### Calculated gap between filled and empty levels, distance to the site's neighbours and substitution energy for point defects in crystals that contain nickel

Here are 8 point defects in crystals that contain nickel with their gap between filled and empty levels, distance to the site's neighbours and substitution energy. The values come from r2SCAN+rVV10 calculations run in the unnamed plane-wave code.

```
crystal     crystal structure                      defect  gap between filled and empty levels (eV)  mean distance to neighbours (Å)  substitution energy (eV)
MnNiHO3                Cmc2_1  Au-doped, cell of 24 atoms                                      1.32                            2.150                     5.124
NiO2                CdI2 type  Pd-doped, cell of 54 atoms                                      1.21                            1.968                     1.702
BaNiO2                   Cmcm  Cu-doped, cell of 32 atoms                                      0.37                            1.955                     0.826
GeNi2O4                spinel  Cl-doped, cell of 56 atoms                                      0.30                            2.278                     3.869
MgTiNi2Sb2              I-42d  Cu-doped, cell of 24 atoms                                      0.00                            2.617                     1.371
MnNiF6                    R-3  Mg-doped, cell of 32 atoms                                      0.00                            1.961                     1.157
NiMoO4                   P2/c  Cr-doped, cell of 24 atoms                                      0.00                            1.974                    −2.216
TiNiO3                    R-3  Al-doped, cell of 40 atoms                                      0.00                            1.937                    −3.652
```

Broadly, the crystals with a higher substitution energy are the ones with a larger gap between filled and empty levels, though there are exceptions. It doesn't hold for Cu-doped MgTiNi2Sb2 and Cu-doped BaNiO2. With 1.371 eV against 0.826 eV, Cu-doped MgTiNi2Sb2 has the higher substitution energy of the two, yet its gap between filled and empty levels (0.00 eV) is smaller than that of Cu-doped BaNiO2 (0.37 eV). All defects here are neutral. Their energies assume atoms are exchanged with the pure elements.